Calculations with rVV10 in VASP 6.6.1 yield the formation energy, maximum zone-centre phonon frequency without LO shift and bulk modulus of the 6 crystals that contain gallium in the table. Unlike the other columns, the mean atomic mass is fixed by the formula alone.

```
crystal    structure  mean atomic mass (u)  formation energy (eV/atom)  max. phonon at Γ, no LO shift (cm⁻¹)  bulk modulus (GPa)
Ga2CuS4        P-3m1                  47.3                     -0.5926                                   410               44.69
GaBP2          P-6m2                  35.6                      0.4464                                   587               50.35
MgGa2Se4        R-3m                  68.5                     -0.7469                                   297               36.36
Ga4TeSe3        P3m1                  80.4                     -0.4739                                   281               29.51
Ga4TeSeS2       P3m1                  68.7                     -0.5369                                   304               31.79
Ga2Te2Se        R-3m                  94.7                     -0.1958                                   161               42.49
```

Crystals with a higher maximum zone-centre phonon frequency without LO shift tend to have a lower mean atomic mass. An exception is Ga4TeSeS2: its maximum zone-centre phonon frequency without LO shift is higher than that of MgGa2Se4 (304 cm⁻¹ against 297 cm⁻¹), yet its mean atomic mass is higher (68.7 u against 68.5 u). Of the crystals listed, GaBP2 has the highest maximum zone-centre phonon frequency without LO shift, at 587 cm⁻¹, and Ga2Te2Se the lowest maximum zone-centre phonon frequency without LO shift, at 161 cm⁻¹.